The table below lists the lattice parameter b and mean nearest-neighbour distance of 11 crystals of space group I2_12_12_1, and every value in it was calculated with PET-MAD-S 1.6 in UPET.

```
crystal   b (Å)  mean nearest-neighbour distance (Å)
MgSiSbAs  6.216                                2.504
CdPbAsP   6.155                                2.607
CdSnAsP   6.078                                2.571
MgSnAsP   6.058                                2.564
LiGaAsCl  5.958                                2.401
AlAgSeS   5.956                                2.375
AlAuSeS   5.868                                2.348
SiGe2Sn   5.858                                2.482
SbNO      5.755                                1.935
LaTiNO2   5.617                                2.079
AlCuSeS   5.468                                2.311
```

Of all the crystals listed, CdPbAsP has the largest mean nearest-neighbour distance (2.607 Å) and SbNO the smallest (1.935 Å). There is a clear trend between the mean nearest-neighbour distance and the lattice parameter b. On the whole, the crystals with a larger mean nearest-neighbour distance also show a larger lattice parameter b. An exception can be found in CdSnAsP and MgSiSbAs. With 2.571 Å, CdSnAsP has a larger mean nearest-neighbour distance than MgSiSbAs with 2.504 Å, yet its lattice parameter b (6.078 Å) is smaller than the lattice parameter b of MgSiSbAs (6.216 Å). A second exception comes from SiGe2Sn and AlAgSeS. Of the two, SiGe2Sn has the larger mean nearest-neighbour distance, 2.482 Å against 2.375 Å, yet its lattice parameter b of 5.858 Å is smaller than the 5.956 Å of AlAgSeS. The series AlCuSeS 2.311 Å, AlAgSeS 2.375 Å, AlAuSeS 2.348 Å replaces one element by the next one down its group, but the mean nearest-neighbour distance does not change in one direction throughout.

We should add that calculations alone do not show whether all of these crystals can be made. Several of them are so far purely theoretical.